We calculated the volume per atom, elastic constant C44 and formation energy of 7 crystals of four elements with PET-OMat-S+D3(BJ), using UPET 0.3.1. The results are collected in the table.

<table>
<tr><th>crystal</th><th>volume per atom (Å³)</th><th>C44 (GPa)</th><th>formation energy (eV/atom)</th></tr>
<tr><td>Zn3CdSe2S2 (P3m1)</td><td>22.396</td><td>22</td><td>-0.6872</td></tr>
<tr><td>LiYNCl (R3m)</td><td>15.774</td><td>20</td><td>-1.7885</td></tr>
<tr><td>ZnCdHgSe3 (P3m1)</td><td>26.887</td><td>15</td><td>-0.4263</td></tr>
<tr><td>In8Te3Se3S2 (P3m1)</td><td>30.800</td><td>9</td><td>-0.4128</td></tr>
<tr><td>Al7GaTe4Se4 (R3m)</td><td>27.362</td><td>8</td><td>-0.4297</td></tr>
<tr><td>InSbTe2S (R3m)</td><td>28.370</td><td>7</td><td>-0.2284</td></tr>
<tr><td>ZnCdBrN (R3m)</td><td>16.624</td><td>1</td><td>-0.1416</td></tr>
</table>

As a tendency, a higher formation energy went with a lower elastic constant C44 in this table. An exception to this was found in Zn3CdSe2S2 compared with LiYNCl: -0.6872 eV/atom against -1.7885 eV/atom for the formation energy, which is higher for Zn3CdSe2S2, but 22 GPa against 20 GPa for the elastic constant C44, which is higher for Zn3CdSe2S2. Taking only the 3 crystals that contain tellurium gave a mean elastic constant C44 of 8 GPa. The other crystals averaged 14 GPa.